# Elastic constant C33, Young's modulus and elastic constant C11 of crystals of space group P3m1

This table reports calculated elastic constant C33, Young's modulus and elastic constant C11 for 18 crystals of space group P3m1. The calculations were made with r2SCAN in VASP 6.6.1.

\begin{tabular}{lrrr}
\hline
crystal & C33 (GPa) & Young's modulus (GPa) & C11 (GPa) \\
\hline
AlGaBi2 & 95.9 & 62.8 & 80.36 \\
In3SbAs2 & 99.3 & 66.2 & 90.06 \\
AlIn3As3N & 144.1 & 81.8 & 111.27 \\
AlGa2Sb3 & 110.3 & 82.9 & 102.53 \\
AlTlAsP & 136.4 & 85.0 & 111.68 \\
Al2SbAs & 138.9 & 92.2 & 116.28 \\
Si2Pb & 126.2 & 93.1 & 112.36 \\
Ga2InSbP2 & 139.4 & 95.5 & 119.10 \\
AlInP2 & 165.1 & 105.3 & 137.12 \\
Al3As2P & 163.4 & 119.0 & 153.20 \\
GaAlP2 & 195.5 & 134.4 & 168.68 \\
AlBSbN & 268.7 & 141.3 & 260.39 \\
Si3C & 345.9 & 185.9 & 184.47 \\
MgGeN2 & 293.2 & 202.3 & 277.32 \\
InAlN2 & 351.3 & 211.5 & 278.20 \\
YScInN3 & 357.7 & 275.4 & 361.45 \\
YScAlN3 & 450.4 & 305.9 & 375.37 \\
AlSiCN & 460.1 & 382.7 & 471.51 \\
\hline
\end{tabular}

AlSiCN has the highest Young's modulus in the table, at 382.7 GPa, while AlGaBi2 has the lowest, at 62.8 GPa. As a tendency, the elastic constant C11 and the Young's modulus rise together: the crystals whose elastic constant C11 is higher are mostly those whose Young's modulus is higher.

Compared with AlGa2Sb3, AlIn3As3N has a higher elastic constant C11, 111.27 GPa against 102.53 GPa. Its Young's modulus, however, is lower: 81.8 GPa for AlIn3As3N and 82.9 GPa for AlGa2Sb3. Averaged over the 7 crystals that contain nitrogen, the Young's modulus is 228.7 GPa. For the rest of the table, the mean is 102.0 GPa.

These calculations say nothing about whether every crystal listed can be made, and some exist only on paper.